This page lists the maximum gap near the Fermi level and maximum atomic spin moment of 12 point defects in crystals that contain oxygen. I calculated all values with PBE in FLEUR MaX-R8.1. All structures come from an earlier relaxation with PBEsol.

```
crystal  crystal structure                                                               defect  max. gap near the Fermi level (eV)  max. spin moment of an atom (μB)
KLaO2                 R-3m                                           Ba-doped, cell of 28 atoms                                 3.9                              0.10
HfTi3O8               P2/m                                                             12.5% Cl                                 2.0                              0.31
SnO2              P4_2/mnm                                     F interstitial, cell of 25 atoms                                 0.5                              0.33
SrTiO3              P4/mmm                       16.7% N, +1% biaxial strain in the (001) plane                                 0.8                              0.47
Mg2ZnO3              P-3m1                                           Au-doped, cell of 24 atoms                                 0.3                              0.50
HfO2                rutile                                                                25% N                                 2.0                              0.57
SiGeO4                Cmmm                         25% N, +1% biaxial strain in the (001) plane                                 1.2                              0.57
Na3ClO               Pm-3m                                                                25% P                                 1.1                              0.58
BaZrO3    cubic perovskite                                                              16.7% N                                 1.8                              0.60
La2O3                P-3m1  N-doped, +1.5% biaxial strain in the (0001) plane, cell of 30 atoms                                 2.4                              0.76
TiSnO4                Cmmm                                            V-doped, cell of 24 atoms                                 1.1                              0.84
Ca3MnO4               C2/m                    8.33% Sc, +0.5% biaxial strain in the (010) plane                                 0.9                              4.32
```

In this set, maximum gap near the Fermi level and maximum atomic spin moment do not seem to be related in any clear way. Maximum atomic spin moment ranges from 0.10 μB for Ba-doped KLaO2 up to 4.32 μB for Ca3MnO4 with 8.33% Sc.